Table of band gaps for crystals of space group R-3m that contain chlorine

Below are the band gaps of 11 crystals of space group R-3m that contain chlorine. These were computed, not measured. We used LDA as run in GPAW 26.7.0. A prior relaxation with rev-vdW-DF2 supplied the crystal structures. No calculation was needed for the mean atomic mass. The formula fixed it.

```
crystal      band gap (eV)  mean atomic mass (u)
MgCl2                  5.1                  31.7
ZnCl2                  3.8                  45.4
HfCdCl6                3.5                  63.0
Hf2CdGeCl12            3.3                  60.5
CdCl2                  3.1                  61.1
HfGeCl6                2.9                  58.0
HgCl2                  1.8                  90.5
NiCl2                  0.6                  43.2
CuCl2                  0.0                  44.8
FeCl2                  0.0                  42.2
CoCl2                  0.0                  43.3
```

In these crystals, the mean atomic mass did not follow the band gap in any clear way. In ZnCl2 3.8 eV, CdCl2 3.1 eV, HgCl2 1.8 eV, one element moved down its group. The band gap fell without a break.